Results for films that contain cobalt: mean nearest-neighbour distance and surface energy

The table below lists mean nearest-neighbour distance and surface energy for 9 films that contain cobalt, all calculated with PET-OMat-S in UPET 0.3.1.

```json
[
  {"crystal": "CoIr2Ru(010)", "crystal structure": "Cm", "film": "4.0 Å", "mean nearest-neighbour distance (Å)": 2.45, "surface energy (J/m²)": 2.77},
  {"crystal": "Fe2Co3(001)", "crystal structure": "I4/mmm", "film": "14.2 Å", "mean nearest-neighbour distance (Å)": 2.41, "surface energy (J/m²)": 2.55},
  {"crystal": "FeCo8(100)", "crystal structure": "I4/mmm", "film": "7.4 Å", "mean nearest-neighbour distance (Å)": 2.40, "surface energy (J/m²)": 2.55},
  {"crystal": "Fe5Co(010)", "crystal structure": "Cmmm", "film": "12.0 Å", "mean nearest-neighbour distance (Å)": 2.45, "surface energy (J/m²)": 2.54},
  {"crystal": "MnCo3(110)", "crystal structure": "P4/mmm", "film": "5.9 Å", "mean nearest-neighbour distance (Å)": 2.39, "surface energy (J/m²)": 2.27},
  {"crystal": "FeCo2Pd2(100)", "crystal structure": "C2/m", "film": "10.9 Å", "mean nearest-neighbour distance (Å)": 2.48, "surface energy (J/m²)": 1.98},
  {"crystal": "CoAgIr(100)", "crystal structure": "Imm2", "film": "4.0 Å", "mean nearest-neighbour distance (Å)": 2.51, "surface energy (J/m²)": 1.94},
  {"crystal": "Co2SiGe(100)", "crystal structure": "P2_1", "film": "13.5 Å", "mean nearest-neighbour distance (Å)": 2.33, "surface energy (J/m²)": 1.39},
  {"crystal": "CaCoNiAs2(100)", "crystal structure": "I-4m2", "film": "8.0 Å", "mean nearest-neighbour distance (Å)": 2.42, "surface energy (J/m²)": 0.84}
]
```

Looking at the surface energy, CoIr2Ru(010) sits at the top with 2.77 J/m², while CaCoNiAs2(100) is at the bottom with 0.84 J/m². Knowing the mean nearest-neighbour distance of a crystal here tells you little about its surface energy. The 4 crystals that contain iron have a mean surface energy of 2.40 J/m², and the others one of 1.84 J/m².